Table of change in volume per atom and distance to the site's neighbours for point defects in crystals that contain gallium

The following 10 point defects in crystals that contain gallium were calculated with PBE+D3(BJ) in GPAW, and the table gives their change in volume per atom and distance to the site's neighbours.

```
crystal,crystal structure,defect,change in volume (%),mean distance to neighbours (Å)
Ga3InTe4,P3m1,"25% Cl, +2% biaxial strain in the (0001) plane",-4.37,2.56
Ga4TeSe3,P3m1,16.7% As,-0.58,2.44
Ga4Se3S,P3m1,"Ge-doped, −2.4% biaxial strain in the (0001) plane, cell of 32 atoms",0.13,2.52
GaSe,P-6m2,"Cd-doped, cell of 32 atoms",0.15,2.59
GaInSe2,P-6m2,12.5% Ge,0.74,2.57
Ga6In2Te3Se5,P3m1,5.56% Sn,0.85,2.82
GaIn3Te2Se2,P3m1,"Br-doped, cell of 32 atoms",1.03,2.78
Ga4TeSeS2,P3m1,"Sn-doped, cell of 32 atoms",1.20,2.57
GaTlSeS,P3m1,"I-doped, cell of 32 atoms",1.91,2.81
GaIn3Se4,P3m1,"25% Sb, −2% biaxial strain in the (0001) plane",3.11,2.91
```

The change in volume per atom ranges from -4.37 % for Ga3InTe4 with 25% Cl to 3.11 % for GaIn3Se4 with 25% Sb. The distance to the site's neighbours and the change in volume per atom broadly rise together: a larger distance to the site's neighbours usually comes with a larger change in volume per atom. Ga6In2Te3Se5 with 5.56% Sn and Sn-doped Ga4TeSeS2 do not follow this tendency. Ga6In2Te3Se5 with 5.56% Sn has the larger distance to the site's neighbours (2.82 Å against 2.57 Å), but its change in volume per atom (0.85 %) is smaller than that of Sn-doped Ga4TeSeS2 (1.20 %). A similar distance to the site's neighbours does not imply a similar change in volume per atom: Ga3InTe4 with 25% Cl and GaInSe2 with 12.5% Ge have distances to the site's neighbours of 2.56 Å and 2.57 Å, but changes in volume per atom of -4.37 % and 0.74 %.